### Computed lattice parameter a and formation energy of crystals of space group P-6m2 that contain fluorine

For 11 crystals of space group P-6m2 that contain fluorine, the lattice parameter a and formation energy were calculated with rev-vdW-DF2 in VASP 6.6.1 and collected in the table below.

```json
[
  {"crystal": "Ga2SbF", "a (Å)": 3.6410, "formation energy (eV/atom)": -0.65},
  {"crystal": "In2SbF", "a (Å)": 3.3374, "formation energy (eV/atom)": -0.68},
  {"crystal": "PTeF", "a (Å)": 3.2357, "formation energy (eV/atom)": -0.10},
  {"crystal": "MoBiF", "a (Å)": 3.2210, "formation energy (eV/atom)": -0.32},
  {"crystal": "MoSbF", "a (Å)": 3.1407, "formation energy (eV/atom)": -0.44},
  {"crystal": "Al2SbF", "a (Å)": 3.0634, "formation energy (eV/atom)": -0.65},
  {"crystal": "WSbF", "a (Å)": 3.0247, "formation energy (eV/atom)": -0.14},
  {"crystal": "NbPF", "a (Å)": 2.9148, "formation energy (eV/atom)": -1.08},
  {"crystal": "WAsF", "a (Å)": 2.8764, "formation energy (eV/atom)": -0.39},
  {"crystal": "MoPF", "a (Å)": 2.8446, "formation energy (eV/atom)": -0.65},
  {"crystal": "WPF", "a (Å)": 2.8289, "formation energy (eV/atom)": -0.43}
]
```

The largest lattice parameter a in the table belonged to Ga2SbF (3.6410 Å), the smallest to WPF (2.8289 Å). Across these crystals, the formation energy and the lattice parameter a varied without any clear relation to each other.